Computed electron–phonon coupling constant and maximum zone-centre phonon frequency without LO shift for crystals of space group P6_3/mmc

The table lists the electron–phonon coupling constant and maximum zone-centre phonon frequency without LO shift of 12 crystals of space group P6_3/mmc, calculated with PBEsol in the unnamed code.

<table>
<tr><th>crystal</th><th>electron–phonon coupling λ</th><th>max. phonon at Γ, no LO shift (cm⁻¹)</th></tr>
<tr><td>Cu</td><td>0.13</td><td>264.69</td></tr>
<tr><td>Nb2Al3Pt</td><td>0.14</td><td>532.97</td></tr>
<tr><td>TiP</td><td>0.16</td><td>427.26</td></tr>
<tr><td>ZrAs</td><td>0.21</td><td>269.54</td></tr>
<tr><td>HfP</td><td>0.21</td><td>391.82</td></tr>
<tr><td>ZrP</td><td>0.21</td><td>391.67</td></tr>
<tr><td>Ti2InGe</td><td>0.31</td><td>310.95</td></tr>
<tr><td>Nb2InC</td><td>0.33</td><td>650.92</td></tr>
<tr><td>Nb2PC</td><td>0.40</td><td>628.67</td></tr>
<tr><td>Rh</td><td>0.40</td><td>252.93</td></tr>
<tr><td>NbPt3</td><td>0.41</td><td>189.77</td></tr>
<tr><td>Ta2Al3Rh</td><td>0.44</td><td>534.64</td></tr>
</table>

Of all entries, the maximum zone-centre phonon frequency without LO shift is highest for Nb2InC, at 650.92 cm⁻¹, and lowest for NbPt3, at 189.77 cm⁻¹. There is no clear relation between electron–phonon coupling constant and maximum zone-centre phonon frequency without LO shift in this table.

Within one group, the maximum zone-centre phonon frequency without LO shift follows no monotonic course along the series TiP 427.26 cm⁻¹, ZrP 391.67 cm⁻¹, HfP 391.82 cm⁻¹. Splitting the table into the 4 crystals that contain niobium and the rest gives mean maximum zone-centre phonon frequencies without LO shift of 500.58 cm⁻¹ and 355.44 cm⁻¹.